This table holds calculated values, not measured ones: the formation energy, longitudinal speed of sound and lattice parameter a of 18 crystals with the rock-salt structure, obtained with PBEsol in SIESTA.

| crystal | formation energy (eV/atom) | longitudinal speed of sound (km/s) | a (Å) |
|---|---|---|---|
| TiN | −2.172 | 10.098 | 4.2176 |
| GaN | −0.339 | 7.878 | 4.2492 |
| NbN | −1.394 | 7.801 | 4.3907 |
| TaC | −0.731 | 6.720 | 4.4413 |
| ZrN | −2.182 | 8.187 | 4.5611 |
| ZrC | −0.995 | 8.322 | 4.6745 |
| InN | −0.013 | 6.149 | 4.6822 |
| TaP | −0.512 | 5.279 | 5.0197 |
| ScS | −2.130 | 7.159 | 5.1536 |
| ZnTe | −0.120 | 3.795 | 5.6413 |
| SnS | −0.555 | 4.565 | 5.7844 |
| ScSb | −0.998 | 4.673 | 5.8175 |
| MgTe | −0.859 | 4.471 | 5.9527 |
| HgTe | −0.145 | 3.059 | 5.9545 |
| ScBi | −0.725 | 3.737 | 5.9614 |
| CdTe | −0.248 | 3.656 | 5.9693 |
| PbTe | −0.401 | 3.132 | 6.4704 |
| BaTe | −1.898 | 3.365 | 6.9443 |

A larger lattice parameter a usually goes with a lower longitudinal speed of sound here. Compare ZrC with NbN. Although ZrC has the larger lattice parameter a, 4.6745 Å against 4.3907 Å, its longitudinal speed of sound of 8.322 km/s is higher than that of NbN, 7.801 km/s. Of all the crystals here, TiN has the highest longitudinal speed of sound (10.098 km/s), while HgTe has the lowest (3.059 km/s).